For this sheet I ran r2SCAN calculations in VASP on 9 phosphorus vacancies in crystals that contain phosphorus. The table gives the resulting outward shift of the neighbours, defect formation energy and maximum shift of a host atom.

```
crystal	crystal structure	defect	mean outward shift of neighbours (Å)	defect formation energy (eV)	max. shift of a host atom (Å)
Nb2AsP	Cc	P vacancy (site 1 of 2), cell of 31 atoms	0.0	4.68	0.052
Ca3PI3	I4_132	P vacancy, cell of 27 atoms	0.1	4.85	0.099
Y2PF3	Cmmm	P vacancy, cell of 23 atoms	0.1	3.81	0.200
Al3BAs2P2	P3m1	P vacancy (next to 4 Al), cell of 31 atoms	-0.1	4.41	0.235
GaAlP2	R3m	P vacancy (next to 1 Al and 3 Ga), cell of 31 atoms	-0.1	3.79	0.271
Hf3Si3P8	C2	P vacancy (site 4 of 4), cell of 27 atoms	0.1	1.26	0.299
FeP2	Pnnm	P vacancy, cell of 23 atoms	0.2	3.42	0.320
Ga2InP3	Cmc2_1	P vacancy (site 3 of 3), cell of 23 atoms	-0.1	3.62	0.489
AlGaInSb2P	C222_1	P vacancy, cell of 23 atoms	-0.1	2.98	0.898
```

I find the largest maximum shift of a host atom for the P vacancy in AlGaInSb2P (0.898 Å) and the smallest for the P vacancy in Nb2AsP (0.052 Å). The maximum shift of a host atom and the defect formation energy tend to move in opposite directions: where the maximum shift of a host atom is larger, the defect formation energy is mostly lower. One counterexample is the P vacancy in Ga2InP3 compared with the P vacancy in Hf3Si3P8. Its maximum shift of a host atom is larger (0.489 Å versus 0.299 Å), while its defect formation energy is higher (3.62 eV versus 1.26 eV). Of the crystals in the table, 3 contain gallium. Their mean maximum shift of a host atom is 0.553 Å, against 0.201 Å for the remaining ones.

For these neutral defects, the energies assume that atoms are exchanged with the pure elements.